We calculated the volume per atom and density of 12 crystals of space group P6_3/mmc with LDA, using VASP. The table collects the results.

| crystal | volume per atom (Å³) | density (g/cm³) |
|---|---|---|
| WN | 9.890 | 16.610 |
| Pt2Si | 14.484 | 15.983 |
| OsB2 | 8.893 | 13.186 |
| PtSe2 | 19.805 | 9.867 |
| Co | 10.028 | 9.759 |
| MoN | 9.691 | 9.420 |
| NbTe2 | 24.745 | 7.787 |
| CdO | 14.816 | 7.196 |
| BaAgAs | 25.857 | 6.853 |
| Ti2SnC | 14.272 | 6.587 |
| CsBa2 | 67.449 | 3.345 |
| K3Sb | 39.249 | 2.529 |

Crystals with a higher density mostly have a smaller volume per atom. MoN and Pt2Si are one counterexample. The density of Pt2Si (15.983 g/cm³) is higher than that of MoN (9.420 g/cm³), but the volume per atom of Pt2Si (14.484 Å³) is larger than that of MoN (9.691 Å³). Pt2Si is denser than MoN despite its larger volume per atom. The whole effect comes from the mean atomic mass, 139.41 u for Pt2Si and 54.98 u for MoN, because density is that mass over the volume per atom. The volume per atom ranges from 8.893 Å³ for OsB2 up to 67.449 Å³ for CsBa2.